## Density of states near the Fermi level and mean nearest-neighbour distance of crystals that contain palladium

Calculations with r2SCAN+rVV10 in VASP give the density of states near the Fermi level and mean nearest-neighbour distance of the 10 crystals that contain palladium listed here.

| crystal | structure | DOS within 0.2 eV of the Fermi level (states/eV per atom) | mean nearest-neighbour distance (Å) |
|---|---|---|---|
| Fe3Pd | Cu3Au type | 1.0 | 2.6313 |
| HgPd3 | Cu3Au type | 0.9 | 2.8295 |
| Zr2Pd | I4/mmm | 0.6 | 2.8924 |
| Ti2Pd | I4/mmm | 0.6 | 2.7264 |
| PdTe | rock salt | 0.6 | 2.7748 |
| LaPd2Ge2 | I4/mmm | 0.5 | 2.6823 |
| MnFePd2 | I-4m2 | 0.5 | 2.6299 |
| PdSe2 | CdI2 type | 0.4 | 2.5256 |
| Ni3PdSi3Ge | Pm | 0.3 | 2.3163 |
| TaNbPdSe6 | Cm | 0.1 | 2.5296 |

Crystals with a larger mean nearest-neighbour distance tend to have a higher density of states near the Fermi level as well. Zr2Pd and Fe3Pd go against this tendency. The mean nearest-neighbour distance of Zr2Pd is larger (2.8924 Å against 2.6313 Å), while its density of states near the Fermi level is lower: 0.6 states/eV per atom against 1.0 states/eV per atom. The density of states near the Fermi level ranges from 0.1 states/eV per atom for TaNbPdSe6 to 1.0 states/eV per atom for Fe3Pd.